The table lists the mean nearest-neighbour distance, elastic constant C11 and Grüneisen parameter of 18 crystals of space group P4/nmm. All values come from calculations with PET-OMAD-S in UPET 0.3.1.

| crystal | mean nearest-neighbour distance (Å) | C11 (GPa) | Grüneisen parameter at 300 K |
|---|---|---|---|
| PbClF | 2.7036 | 83.1 | 2.55 |
| HfSiO | 2.2089 | 313.9 | 2.37 |
| VRuN | 2.0082 | 492.5 | 2.27 |
| BaAgTeF | 2.7559 | 82.7 | 1.95 |
| BaAgSF | 2.6280 | 102.9 | 1.81 |
| BaClF | 2.8131 | 71.5 | 1.78 |
| WMo | 2.7187 | 436.7 | 1.74 |
| TaRuN | 2.1275 | 511.1 | 1.74 |
| NaZnP | 2.6403 | 105.5 | 1.70 |
| SrHCl | 2.6504 | 77.2 | 1.67 |
| SrAgTeF | 2.6852 | 90.8 | 1.65 |
| BaHI | 2.9392 | 46.8 | 1.65 |
| TaSiBi | 2.7276 | 187.0 | 1.62 |
| TiCu | 2.5648 | 176.9 | 1.60 |
| TaWN | 2.1831 | 487.0 | 1.57 |
| TaMoN | 2.1771 | 481.8 | 1.45 |
| HfSiS | 2.5761 | 243.3 | 1.39 |
| RbLiS | 2.7768 | 57.2 | 1.37 |

PbClF shows the largest Grüneisen parameter in the table, at 2.55, while RbLiS shows the smallest Grüneisen parameter, at 1.37. The table reveals no clear link between the mean nearest-neighbour distance and the Grüneisen parameter.